The table covers 9 point defects in crystals that contain carbon. For each one it lists the distance to the site's neighbours and change in volume per atom, as calculated in UPET with PET-OMat-S.

| crystal | crystal structure | defect | mean distance to neighbours (Å) | change in volume (%) |
|---|---|---|---|---|
| TaNbC2 | P-6m2 | 25% P, +1.5% biaxial strain in the (0001) plane | 2.5461 | 6.3 |
| Si4GeC5 | Cm | As-doped, cell of 30 atoms | 2.2340 | 4.9 |
| Ti2Ta2NbC5 | C2/m | 10% B | 2.2415 | 0.8 |
| Ti2CN | Imm2 | 25% O | 2.2191 | 0.3 |
| MnCoTeC | Pmn2_1 | N-doped, cell of 32 atoms | 1.9466 | 0.0 |
| NbWCN | P3m1 | 11.1% Ta | 2.2392 | -0.1 |
| Hf3W3C5 | Cm | 11.1% Ta | 2.2181 | -0.5 |
| SiC | R3m | P-doped, cell of 40 atoms | 1.8453 | -0.6 |
| Si4SnC5 | R3m | 20% N | 1.9198 | -0.7 |

The distance to the site's neighbours runs from 1.8453 Å for P-doped SiC up to 2.5461 Å for TaNbC2 with 25% P. A larger change in volume per atom usually goes with a larger distance to the site's neighbours in this table. This is a tendency, and it has exceptions.

The tendency does not hold everywhere. Take Ti2CN with 25% O and NbWCN with 11.1% Ta: Ti2CN with 25% O has the larger change in volume per atom, 0.3 % against -0.1 %, but its distance to the site's neighbours of 2.2191 Å is smaller than the 2.2392 Å of NbWCN with 11.1% Ta. It helps to group the crystals. Those that contain niobium, 3 in all, have a mean distance to the site's neighbours of 2.3423 Å, while the others come to 2.0638 Å.